Below are 8 crystals of space group I4_1/amd that contain oxygen with their elastic constant C12, transverse speed of sound, Poisson's ratio and longitudinal speed of sound, as calculated in MACE with MACE-MPA-0.

| crystal | C12 (GPa) | transverse speed of sound (km/s) | Poisson's ratio | longitudinal speed of sound (km/s) |
|---|---|---|---|---|
| ScAsO4 | 55.68 | 3.91 | 0.30 | 7.334 |
| TiO2 | 160.22 | 3.86 | 0.36 | 8.175 |
| ScSbO4 | 87.49 | 3.26 | 0.35 | 6.766 |
| TaAlO4 | 115.92 | 3.22 | 0.36 | 6.943 |
| YSbO4 | 55.32 | 3.05 | 0.32 | 5.980 |
| SnO2 | 53.20 | 2.68 | 0.34 | 5.462 |
| BaLi2O2 | 17.62 | 2.65 | 0.30 | 4.929 |
| LaNO4 | 28.80 | 2.11 | 0.39 | 4.987 |

There is a rough trend that the elastic constant C12 is higher where the longitudinal speed of sound is higher. ScAsO4 and ScSbO4 go the other way. Although the longitudinal speed of sound of ScAsO4 (7.334 km/s) is higher than that of ScSbO4 (6.766 km/s), the elastic constant C12 of ScAsO4 (55.68 GPa) is lower than that of ScSbO4 (87.49 GPa). In terms of elastic constant C12, BaLi2O2 sits at the low end with 17.62 GPa and TiO2 at the high end with 160.22 GPa.